Calculated values of the densities of states near the Fermi level are given below for 9 crystals of three elements. They were obtained with optB86b-vdW, using VASP 6.6.1. Relaxation of the crystal structures had been carried out with PBE before the present calculations were made. The column of mean atomic masses is derived from the formulae and does not depend on the calculations.

```
crystal,structure,DOS within 0.2 eV of the Fermi level (states/eV per atom),mean atomic mass (u)
LiZrTa,P6_3/mmc,1.48,93.04
CoIr2Si6,Immm,0.35,67.99
ZrTa2Si6,C222,0.22,69.07
LaPd2As2,I4/mmm,0.34,100.32
ZrTa2C3,Immm,0.30,81.53
TiTa2Si6,C222,0.25,64.25
CoSnH3,Cmcm,0.48,36.13
Pt8PI,P-4,0.44,171.85
CoNiSi2,P2_1,0.42,43.45
```

The mean atomic mass and the density of states near the Fermi level do not appear to be related in any clear way for the crystals listed here.